The table lists lattice parameter a, formation energy and c-axis phonon-limited resistivity at 300 K for 10 crystals of space group R32, calculated with PBEsol in the unnamed code.

\begin{tabular}{lrrr}
\hline
crystal & a (Å) & formation energy (eV/atom) & c-axis phonon-limited resistivity at 300 K (μΩ cm) \\
\hline
VMo2N3 & 4.86 & -0.823 & 10 \\
VW2N3 & 4.87 & -0.727 & 12 \\
Al5Mo & 4.91 & -0.236 & 18 \\
Al2Ru3Mo3 & 6.89 & -0.168 & 49 \\
Al2W3Mo3 & 6.98 & -0.162 & 24 \\
Al5W & 4.90 & -0.147 & 18 \\
InAu5 & 5.02 & -0.095 & 8 \\
RhRu5 & 4.66 & 0.000 & 7 \\
InCu5 & 4.55 & 0.029 & 4 \\
Ti3W5 & 7.05 & 0.055 & 140 \\
\hline
\end{tabular}

- Among these crystals, Ti3W5 has the highest c-axis phonon-limited resistivity at 300 K, 140 μΩ cm, and InCu5 has the lowest, 4 μΩ cm.
- On the whole, lattice parameter a and c-axis phonon-limited resistivity at 300 K rise together in this table: where the lattice parameter a is larger, the c-axis phonon-limited resistivity at 300 K is mostly higher too.
- The tendency does not hold for InAu5 and VW2N3. Although the lattice parameter a of InAu5 is larger (5.02 Å compared with 4.87 Å), its c-axis phonon-limited resistivity at 300 K of 8 μΩ cm is lower than the 12 μΩ cm of VW2N3.
- Al2W3Mo3 and Ti3W5 have nearly the same lattice parameter a (6.98 Å and 7.05 Å), yet their c-axis phonon-limited resistivities at 300 K differ clearly: 24 μΩ cm and 140 μΩ cm.